We ran HSE06 calculations in the unnamed plane-wave code on 6 point defects in crystals that contain scandium, and the table shows the resulting density of states near the Fermi level, change in volume per atom and distance to the site's neighbours.

```
crystal,crystal structure,defect,DOS within 0.4 eV of the Fermi level (states/eV per atom),change in volume (%),mean distance to neighbours (Å)
ScB2,P6/mmm,"O-doped, cell of 24 atoms",0.205,0.713,2.0642
Sc2C,CdI2 type,5.56% Ge,0.571,2.184,2.5421
ScS,rock salt,"In-doped, cell of 54 atoms",0.358,1.994,2.7846
Sc4Ge3,I-43d,8.33% Sn,0.398,1.555,2.9477
Sc5Ge3,P6_3/mcm,"Sn-doped, cell of 32 atoms",0.423,1.344,3.0519
Sc9ZrIn2,P4/mmm,11.1% Hf,0.912,-0.921,3.1769
```

Sorting the table by density of states near the Fermi level shows the distance to the site's neighbours mostly rising with it, so crystals with a higher density of states near the Fermi level usually have a larger distance to the site's neighbours. One exception to this is Sc2C with 5.56% Ge, which has a higher density of states near the Fermi level than Sc4Ge3 with 8.33% Sn (0.571 states/eV per atom against 0.398 states/eV per atom), yet its distance to the site's neighbours of 2.5421 Å is smaller than the 2.9477 Å of Sc4Ge3 with 8.33% Sn.